The table contains 12 crystals of space group R-3. For each crystal it shows the formation energy and lattice parameter a, calculated with PET-OMat-S+D3(BJ) in UPET.

```
crystal	formation energy (eV/atom)	a (Å)
KBaI3	-1.9210	8.889
AlCl3	-1.8264	5.930
LaI3	-1.8207	7.837
Zr2HfSe6	-1.3448	6.474
LaScB2S6	-1.2546	6.096
YScB2S6	-1.2440	6.021
Cu2GeCl6	-0.8509	6.190
BiI3	-0.7879	7.513
SrSbSe3	-0.7760	7.196
SbI3	-0.6762	7.379
AsI3	-0.5310	7.078
PI3	-0.3901	7.008
```

In this table, the lattice parameter a and the formation energy show no clear relation. Of all crystals in the table, PI3 has the highest formation energy and KBaI3 the lowest.